## Calculated band gap, ionisation energy and electron affinity of films with (010) faces that contain nitrogen

The table lists 12 films with (010) faces that contain nitrogen. For each, it gives the band gap, ionisation energy and electron affinity. The values were calculated with PBE in GPAW.

| crystal | crystal structure | film | band gap (eV) | ionisation energy (eV) | electron affinity (eV) |
|---|---|---|---|---|---|
| SiGeN2O(010) | Cc | 8.6 Å | 2.25 | 6.561 | 4.308 |
| ZnSiN2(010) | Pna2_1 | 9.5 Å | 2.41 | 6.060 | 3.653 |
| Ge2SnN4(010) | P2_1/m | 6.4 Å | 0.59 | 5.999 | 5.414 |
| ZnGeN2(010) | Pna2_1 | 13.0 Å | 1.54 | 5.979 | 4.437 |
| MgGeN2(010) | Pna2_1 | 6.7 Å | 1.97 | 5.430 | 3.459 |
| B2AsN(010) | Cm | 5.6 Å | 1.18 | 5.254 | 4.077 |
| Ti2N2O(010) | Cmc2_1 | 12.1 Å | 1.90 | 4.642 | 2.737 |
| GeSnN2(010) | Ima2 | 7.8 Å | 1.17 | 4.633 | 3.459 |
| YIn2N3(010) | Immm | 9.7 Å | 0.35 | 4.057 | 3.705 |
| Sc2AlN3(010) | Immm | 8.9 Å | 0.69 | 3.831 | 3.140 |
| Y2ScInN4(010) | Cm | 6.8 Å | 0.72 | 3.769 | 3.053 |
| TaNO(010) | P2_1/c | 10.1 Å | 0.66 | 3.249 | 2.593 |

A higher ionisation energy generally went with a larger electron affinity. This was a tendency, not a strict rule. The tendency failed for MgGeN2(010) and YIn2N3(010). MgGeN2(010) had a higher ionisation energy (5.430 eV against 4.057 eV). But its electron affinity of 3.459 eV was smaller than the 3.705 eV of YIn2N3(010).

Of all the crystals, SiGeN2O(010) reached the highest ionisation energy: 6.561 eV. TaNO(010) had the lowest ionisation energy: 3.249 eV. A similar ionisation energy did not mean a similar electron affinity. ZnSiN2(010) and Ge2SnN4(010) had ionisation energy values of 6.060 eV and 5.999 eV, but electron affinity values of 3.653 eV and 5.414 eV.